Calculations with PBEsol in VASP supply the formation energy, Drude plasma energy and product of resistivity and mean free path of the 6 crystals of three elements shown below.

```
crystal   structure  formation energy (eV/atom)  Drude plasma energy (eV)  resistivity × mean free path (×10⁻¹⁶ Ω m²)
TiVGe        P4/nmm                     −0.6306                      3.79                                        13.6
Al3Cu2Ru     P4/mmm                     −0.4209                      5.51                                        15.3
MoSiGe       P4/nmm                     −0.4116                      2.31                                        52.8
Ta2NbRu3     P4/mmm                     −0.2694                      4.65                                        10.7
LiInAg2     Heusler                     −0.2310                      8.22                                         9.4
TaNbC2          R3m                     −0.0158                      5.46                                        10.6
```

At the upper end of the range in formation energy stands TaNbC2, with −0.0158 eV/atom. At the lower end stands TiVGe, with −0.6306 eV/atom. As a rule, the product of resistivity and mean free path and the formation energy move in opposite directions in this table, although individual crystals may depart from this. Compare MoSiGe and TiVGe: the product of resistivity and mean free path is larger for MoSiGe (52.8 ×10⁻¹⁶ Ω m² against 13.6 ×10⁻¹⁶ Ω m²), whereas the formation energy of MoSiGe is higher (−0.4116 eV/atom against −0.6306 eV/atom). This does not follow the tendency. With respect to product of resistivity and mean free path, Ta2NbRu3 and TaNbC2 are almost alike, at 10.7 ×10⁻¹⁶ Ω m² and 10.6 ×10⁻¹⁶ Ω m². With respect to formation energy, they are not: −0.2694 eV/atom against −0.0158 eV/atom.